# Results for crystals that contain aluminium: bulk modulus and formation energy

The table below lists bulk modulus and formation energy for 8 crystals that contain aluminium, all calculated with PBEsol in GPAW.

```
crystal               bulk modulus (GPa)  formation energy (eV/atom)
TaAlCo2 (P4/mmm)                   217.8                       -0.40
Al4PN3 (P-43m)                     156.0                       -0.95
Al7Ir (Cmmm)                       119.3                       -0.22
Lu2MgAl (Heusler)                   62.8                       -0.24
Al2SbAs (Pmm2)                      60.9                       -0.25
AlGaAg2Te4 (I-4)                    50.4                       -0.26
KAl2Ga (F-43m)                      38.8                        0.27
KAlSi (half-Heusler)                38.2                        0.35
```

Of all entries, TaAlCo2 has the highest bulk modulus, at 217.8 GPa, and KAlSi the lowest, at 38.2 GPa. On the whole, a crystal with a higher formation energy usually has a lower bulk modulus. The tendency does not hold for Al7Ir and AlGaAg2Te4. The formation energy is -0.22 eV/atom for Al7Ir and -0.26 eV/atom for AlGaAg2Te4, while the bulk modulus is 119.3 GPa and 50.4 GPa respectively, so the bulk modulus of Al7Ir is higher.